Below are mean nearest-neighbour distance and formation energy of 15 crystals that contain sulfur, calculated with PET-MAD-S 1.6 using UPET 0.3.1.

```
crystal	mean nearest-neighbour distance (Å)	formation energy (eV/atom)
Zn6Te3Se2S (P31m)	2.4584	-0.71
Cd6Te5S (P-4m2)	2.7734	-0.61
Ge2TeS (P4/mmm)	2.8642	0.00
Zn3Cd3Te4S2 (Pm)	2.5549	-0.64
Ge6Te3Se2S (C2/m)	2.8480	-0.06
MgZn3S4 (Amm2)	2.3466	-1.17
AlInS3 (P6_3/mmc)	2.4312	-0.94
Cd6Te2Se3S (C2/m)	2.7920	-0.57
Zn5TeSe2S2 (I4mm)	2.4324	-0.58
Pb4Se3S (P4/mmm)	3.0358	-0.69
Cd5TeS4 (R-3m)	2.7460	-0.66
Zn4Se3S (P3m1)	2.4073	-0.90
Ge4SeS3 (Pmmm)	2.7194	-0.16
Zn5Se4S (I-4m2)	2.4220	-0.90
Al2CdS4 (spinel)	2.4445	-1.17
```

A larger mean nearest-neighbour distance usually goes with a higher formation energy. An exception: Pb4Se3S has a larger mean nearest-neighbour distance than Ge4SeS3 (3.0358 Å, 2.7194 Å), and still its formation energy is lower (-0.69 eV/atom, -0.16 eV/atom). Pb4Se3S tops the table in mean nearest-neighbour distance with 3.0358 Å, while MgZn3S4 sits at the bottom with 2.3466 Å. Similar mean nearest-neighbour distance does not mean similar formation energy: Cd5TeS4 and Ge4SeS3 have 2.7460 Å and 2.7194 Å, but -0.66 eV/atom and -0.16 eV/atom.